A comparison of band gaps across crystals of three elements

For this report I calculated the band gaps of 9 crystals of three elements, using HSE03 in the unnamed plane-wave code, and the results are gathered in the table below. The geometries come from an earlier relaxation with PBE. The mean atomic mass was not calculated but simply worked out from each formula.

| crystal | band gap (eV) | mean atomic mass (u) |
|---|---|---|
| ZnSnO2 (P-6m2) | 0.00 | 54 |
| YNiO3 (Pnma) | 0.00 | 39 |
| Mg2SnO4 (Pbam) | 4.11 | 33 |
| TaCo2O4 (Imma) | 0.00 | 52 |
| ZrCr3N4 (Cmmm) | 0.00 | 38 |
| InAu7O4 (C2/m) | 1.08 | 130 |
| HfZnO3 (Cm) | 4.06 | 58 |
| TiSe2O6 (P2_1/c) | 3.70 | 34 |
| Cs2BaSi4 (Ima2) | 1.49 | 74 |

In this table there is no clear relationship between the band gap and the mean atomic mass.